**Band gaps of crystals of space group I-42m**

The table gives band gaps for 6 crystals of space group I-42m, calculated with rev-vdW-DF2 in CP2K 2026.2. The crystal structures were relaxed beforehand with PBEsol. Unlike the other columns, mean atomic mass is taken from the formula, not calculated.

| crystal | band gap (eV) | mean atomic mass (u) |
|---|---|---|
| Zr3HfO8 | 4.128 | 48 |
| Zr2HfTiO8 | 3.405 | 45 |
| HfTi3O8 | 2.473 | 38 |
| GaInTl2Se4 | 0.366 | 114 |
| In4Sn3Pb | 0.000 | 128 |
| In4SnPb3 | 0.000 | 150 |

The band gap averages 0.122 eV among the 3 crystals that contain indium and 3.335 eV among the rest. Crystals with a larger band gap mostly have a lower mean atomic mass. Zr3HfO8 and HfTi3O8 go against this tendency. The band gap of Zr3HfO8 is 4.128 eV and that of HfTi3O8 is 2.473 eV, but the mean atomic mass of Zr3HfO8, 48 u, is higher than that of HfTi3O8, 38 u.